Here we present surface energy and mean nearest-neighbour distance for 17 films with (110) faces, all calculated with PET-OMat-S in UPET.

| crystal | crystal structure | film | surface energy (J/m²) | mean nearest-neighbour distance (Å) |
|---|---|---|---|---|
| Ti2N(110) | I4_1/amd | 7.3 Å | 2.5 | 2.00 |
| Al2Pd3(110) | I4/mmm | 8.7 Å | 1.2 | 2.53 |
| SrCa(110) | P4/mmm | 11.5 Å | 0.3 | 3.99 |
| PbS(110) | rock salt | 4.2 Å | 0.2 | 2.73 |
| Al2CoCu(110) | P4/mmm | 10.1 Å | 1.5 | 2.46 |
| NaCl(110) | rock salt | 11.9 Å | 0.3 | 2.77 |
| CoAg(110) | P4/nmm | 7.7 Å | 1.2 | 2.50 |
| TaNbN2(110) | Cmc2_1 | 4.1 Å | 2.5 | 2.09 |
| Mg2Si(110) | antifluorite | 8.9 Å | 0.8 | 2.70 |
| Co2Pd(110) | I4/mmm | 7.4 Å | 1.9 | 2.43 |
| ZrSi2(110) | Cmcm | 3.6 Å | 1.7 | 2.49 |
| CoNi2Pt3(110) | P4/mmm | 7.5 Å | 2.1 | 2.58 |
| AlCuTe2(110) | I-42d | 6.4 Å | 0.3 | 2.58 |
| CoSi(110) | CsCl type | 9.8 Å | 0.8 | 2.35 |
| TeSe(110) | P4/mmm | 17.2 Å | 0.1 | 2.82 |
| Fe2CoPd(110) | P4/mmm | 3.9 Å | 2.0 | 2.44 |
| Cs2NaInCl6(110) | Fm-3m | 7.4 Å | 0.2 | 2.77 |

The surface energy and the mean nearest-neighbour distance broadly move in opposite directions: where the surface energy is higher, the mean nearest-neighbour distance is mostly smaller. An exception appears for CoNi2Pt3(110) and CoSi(110), where CoNi2Pt3(110) has the higher surface energy (2.1 J/m² against 0.8 J/m²) but a larger mean nearest-neighbour distance (2.58 Å against 2.35 Å).